Computed band gap and mean nearest-neighbour distance for single layers

All entries are calculated values: the band gap and mean nearest-neighbour distance of 9 single layers, computed with LDA using VASP 6.6.1.

```
crystal     band gap (eV)  mean nearest-neighbour distance (Å)
V3Bi2PC6            0.484                               1.9319
TaMoSe3S            0.000                               2.4602
MoSnSe2S2           0.000                               2.4695
ReMoSe4             0.000                               2.4948
Sn2SeS3             0.987                               2.5767
CaSnI2F2            2.179                               2.6469
ZrHfP2I2            0.846                               2.7012
NbWTe4              0.000                               2.7170
GeSb2Te3Se          0.274                               2.8806
```

No clear relation between mean nearest-neighbour distance and band gap is apparent in this table. For the crystals that contain molybdenum, 3 in number, the band gap averages 0.000 eV. The others average 0.795 eV.